Below are the volume per atom and density of 10 crystals of two elements. These were computed, not measured. We used TM as run in VASP 6.6.1. The mean atomic mass was not a result of the calculations. It followed from the formula.

```
crystal,volume per atom (Å³),density (g/cm³),mean atomic mass (u)
HgTe (zinc blende),34.781,7.834,164
HgS (wurtzite),25.966,7.439,116
PtBi (NiAs type),22.644,14.816,202
Hf5Se4 (I4/m),20.580,10.833,134
Al2Cu (antifluorite),15.474,4.203,39
AuPd3 (Cmmm),15.297,14.009,129
TiRh (P4/mmm),14.691,8.521,75
Li3As (Fm-3m),13.754,2.890,24
Ta2O5 (C2/c),11.994,8.740,63
ZrO2 (P4_2/nmc),11.333,6.018,41
```

The largest volume per atom belonged to HgTe. It came to 34.781 Å³. The smallest belonged to ZrO2, at 11.333 Å³. We saw a tendency in the table. Where the mean atomic mass was higher, the volume per atom was mostly larger too. Compare Hf5Se4 with HgS. The mean atomic mass of Hf5Se4 was 134 u, that of HgS was 116 u. The volume per atom came to 20.580 Å³ and 25.966 Å³. So the volume per atom of Hf5Se4 was smaller, against the tendency.